Point defects in crystals that contain selenium: maximum atomic spin moment, maximum shift of a host atom, defect formation energy and outward shift of the neighbours

Below are maximum atomic spin moment, maximum shift of a host atom, defect formation energy and outward shift of the neighbours of 7 point defects in crystals that contain selenium, calculated with PBEsol using GPAW 26.7.0.

\begin{tabular}{lrrrrrr}
\hline
crystal & crystal structure & defect & max. spin moment of an atom (μB) & max. shift of a host atom (Å) & defect formation energy (eV) & mean outward shift of neighbours (Å) \\
\hline
Mn2SeS & R-3m & Se vacancy, cell of 27 atoms & 3.88 & 0.417 & 2.68 & 0.40 \\
Mn2TeSe & R-3m & Te vacancy, cell of 27 atoms & 3.83 & 0.487 & 2.28 & 0.45 \\
MnGeP2Se6 & – & Se-on-P antisite, sheet, cell of 30 atoms & 3.81 & 0.423 & 1.29 & 0.21 \\
ZnSe & zinc blende & Zn-on-Se antisite, cell of 32 atoms & 0.25 & 0.041 & 3.29 & 0.04 \\
AlGa5Se3S3 & – & Se-on-Ga antisite (next to 1 Al, 2 S and 1 Se), sheet, cell of 36 atoms & 0.11 & 0.619 & 2.03 & 0.19 \\
Na3AlGeSe & Ima2 & Na vacancy (6-fold site), cell of 23 atoms & 0.08 & 0.442 & 1.12 & 0.04 \\
Al2SeS & – & Al vacancy (next to 1 Al and 3 S), sheet, cell of 35 atoms & 0.05 & 1.432 & 2.47 & -0.65 \\
\hline
\end{tabular}

The largest maximum atomic spin moment in the table belongs to the Se vacancy in Mn2SeS, at 3.88 μB, and the smallest to the Al vacancy in Al2SeS, at 0.05 μB. As a rule, the entries with a larger outward shift of the neighbours are also those with a larger maximum atomic spin moment. The Te vacancy in Mn2TeSe and the Se vacancy in Mn2SeS go against this: the Te vacancy in Mn2TeSe has the larger outward shift of the neighbours of the two (0.45 Å against 0.40 Å), yet its maximum atomic spin moment is smaller, 3.83 μB against 3.88 μB. A mean maximum atomic spin moment of 3.84 μB holds for the 3 crystals that contain manganese, against 0.12 μB for the rest. Each defect is neutral, and atoms added or removed are exchanged with the pure elements.